**Computed mean nearest-neighbour distance and surface energy of films that contain sodium**

The mean nearest-neighbour distance and surface energy shown here for 7 films that contain sodium were obtained by calculation, with CHGNet 0.3.0 as the method and the chgnet package as the program.

```json
[
  {"crystal": "K2NaAlAs2(010)", "crystal structure": "Ibam", "film": "22.7 Å", "mean nearest-neighbour distance (Å)": 2.8865, "surface energy (J/m²)": -0.020},
  {"crystal": "NaBiS2(11-20)", "crystal structure": "R-3m", "film": "4.0 Å", "mean nearest-neighbour distance (Å)": 2.6356, "surface energy (J/m²)": 0.139},
  {"crystal": "NaCu4S4(11-20)", "crystal structure": "P-3m1", "film": "7.5 Å", "mean nearest-neighbour distance (Å)": 2.2562, "surface energy (J/m²)": 0.221},
  {"crystal": "NaSn2As2(11-20)", "crystal structure": "R-3m", "film": "6.1 Å", "mean nearest-neighbour distance (Å)": 2.7251, "surface energy (J/m²)": 0.224},
  {"crystal": "NaTaO3(100)", "crystal structure": "Cmcm", "film": "7.2 Å", "mean nearest-neighbour distance (Å)": 1.9736, "surface energy (J/m²)": 0.259},
  {"crystal": "NaLaO2(110)", "crystal structure": "I4_1/amd", "film": "6.8 Å", "mean nearest-neighbour distance (Å)": 2.2709, "surface energy (J/m²)": 0.895},
  {"crystal": "NaSi2N3(110)", "crystal structure": "Cmc2_1", "film": "14.3 Å", "mean nearest-neighbour distance (Å)": 1.8263, "surface energy (J/m²)": 1.133}
]
```

The mean nearest-neighbour distance spans from 1.8263 Å for NaSi2N3(110) up to 2.8865 Å for K2NaAlAs2(010). As a rule, though not a strict one, the crystals with a larger mean nearest-neighbour distance are those with a lower surface energy. NaSn2As2(11-20) does not fit this tendency: its mean nearest-neighbour distance is larger than that of NaBiS2(11-20) (2.7251 Å against 2.6356 Å), yet its surface energy is higher (0.224 J/m² against 0.139 J/m²). With mean nearest-neighbour distances of 2.2562 Å and 2.2709 Å, NaCu4S4(11-20) and NaLaO2(110) are nearly level, whereas their surface energies of 0.221 J/m² and 0.895 J/m² are not.